Using VASP with r2SCAN+rVV10, we computed the density, lattice parameter a and density of states near the Fermi level of 7 crystals of space group R-3m that contain selenium. The table summarizes the results.

```
crystal	density (g/cm³)	a (Å)	DOS within 0.2 eV of the Fermi level (states/eV per atom)
ZrHfSe4	7.4	4.993	0.232
Bi3Se4	7.7	4.327	0.373
GeBi2Te2Se2	7.6	4.164	0.397
Cd2TeSe	7.1	4.132	0.244
HgAsSe2	7.9	3.951	0.439
Mo2PSe2	6.7	3.636	0.795
NbSe2	6.1	3.485	0.619
```

Across the table, density of states near the Fermi level and lattice parameter a mostly move in opposite directions, a higher density of states near the Fermi level usually meaning a smaller lattice parameter a. Compare Bi3Se4 and Cd2TeSe: Bi3Se4 has the higher density of states near the Fermi level, 0.373 states/eV per atom against 0.244 states/eV per atom, yet its lattice parameter a of 4.327 Å is larger than the 4.132 Å found for Cd2TeSe. The highest density of states near the Fermi level in the table belongs to Mo2PSe2 (0.795 states/eV per atom), the lowest to ZrHfSe4 (0.232 states/eV per atom).